### Calculated band gaps of crystals of space group Pm that contain nitrogen

Below are calculated values for 8 crystals of space group Pm that contain nitrogen. The table gives the band gaps, computed with r2SCAN in VASP. Before these calculations, the structures had been relaxed with PBE. The formula alone gives the mean atomic mass. No calculation was needed for it.

\begin{tabular}{lrr}
\hline
crystal & band gap (eV) & mean atomic mass (u) \\
\hline
Sc2AlGaIn2N6 & 2.03 & 42 \\
Y3Al3In2N8 & 1.32 & 43 \\
Hf2SiGe3N8 & 2.24 & 51 \\
Ga3BSb4N8 & 0.80 & 51 \\
Ga4AsP2N & 0.00 & 54 \\
Ta2Nb4C3N3 & 0.00 & 68 \\
In4As2PN & 0.00 & 82 \\
AlIn5Sb3N3 & 0.00 & 84 \\
\hline
\end{tabular}

Crystals with a higher mean atomic mass mostly have a smaller band gap. Hf2SiGe3N8 and Y3Al3In2N8 go against this. Hf2SiGe3N8 has a higher mean atomic mass (51 u against 43 u), yet its band gap is larger (2.24 eV against 1.32 eV).